Crystals that contain carbon and their effective electron mass and density

Calculations with Quantum ESPRESSO 7.5 at the rVV10 level have now been completed for 7 crystals that contain carbon, and the table gives their effective electron mass and density.

| crystal | electron mass (mₑ) | density (g/cm³) |
|---|---|---|
| PH13C16O2 (P-1) | 1.89 | 1.5 |
| Te2C (rutile) | 0.52 | 4.3 |
| CS2 (rutile) | 1.02 | 1.7 |
| CaMgC2O6 (R-3) | 1.85 | 2.8 |
| SnAs2H22C16Br6F2 (P-1) | 1.59 | 2.5 |
| CdCO3 (R-3c) | 0.54 | 4.8 |
| CaCdC2O6 (R-3) | 0.78 | 3.7 |

Where the effective electron mass is larger, the density is usually lower. The trend does not hold for CaMgC2O6 and CS2. Although CaMgC2O6 has the larger effective electron mass (1.85 mₑ against 1.02 mₑ), its density is higher: 2.8 g/cm³ against 1.7 g/cm³. For density, the range runs from 1.5 g/cm³ for PH13C16O2 up to 4.8 g/cm³ for CdCO3.